This table holds calculated ionisation energy, minimum direct gap and electron affinity for 8 films that contain selenium. The calculations used HISS+SOC and were run in the unnamed plane-wave code. Before these calculations, I relaxed the crystal structures with HSE06.

| crystal | crystal structure | film | ionisation energy (eV) | minimum direct gap (eV) | electron affinity (eV) |
|---|---|---|---|---|---|
| ScInSe2(11-20) | R3m | 7.6 Å | 5.2 | 1.6 | 3.86 |
| GaCdSbSe(11-20) | R3m | 15.1 Å | 5.4 | 1.6 | 3.78 |
| SrAgBiSe3(010) | P2_1/m | 8.4 Å | 5.9 | 1.9 | 4.05 |
| Ag2SnTe2Se(010) | Cmc2_1 | 6.7 Å | 5.9 | 1.8 | 4.13 |
| Ag2SnSeS2(100) | Cmc2_1 | 18.3 Å | 6.2 | 2.0 | 4.25 |
| Zn4CdTeSe4(11-20) | R3m | 4.1 Å | 6.6 | 3.5 | 3.05 |
| Mg2ZnSe2S(100) | Cmc2_1 | 18.5 Å | 7.0 | 4.0 | 3.01 |
| Bi2SeO6(110) | Ccce | 10.7 Å | 8.0 | 4.2 | 3.79 |

The minimum direct gap and the ionisation energy tend to move together in this set: crystals with a larger minimum direct gap usually have a higher ionisation energy.